Calculated values of the volume per atom, elastic constant C11, elastic constant C12 and density follow for 8 crystals that contain silver. The method is SevenNet-0, and the program is SevenNet.

```
crystal          structure  volume per atom (Å³)  C11 (GPa)  C12 (GPa)  density (g/cm³)
Rb3K3Ag2O2           P-4m2                  33.2      35.98         11             3.11
LiAgO                P-42m                  15.4      53.22         51             4.71
ErAgSn        half-Heusler                  25.3      92.91         63             8.60
Zr2Cu3Ag              P3m1                  17.4      97.75        109             7.65
LaAg2BiSe2O2          P4mm                  20.2     110.37         57             7.76
Al3CuAg               P3m1                  16.6     112.81         90             5.05
AlCuAgRh             F-43m                  14.5     136.32        153             8.62
SrYCuAgO5             P4mm                  13.9     170.47        126             5.69
```

The highest elastic constant C11 belongs to SrYCuAgO5 (170.47 GPa), the lowest elastic constant C11 to Rb3K3Ag2O2 (35.98 GPa). A higher elastic constant C12 generally goes with a higher elastic constant C11. An exception: ErAgSn, with a higher elastic constant C12 than LaAg2BiSe2O2 (63 GPa against 57 GPa), has an elastic constant C11 of 92.91 GPa, which is lower than the 110.37 GPa of LaAg2BiSe2O2.

Whether every crystal listed here can be made is not determined by these calculations, and some are known only as calculated structures.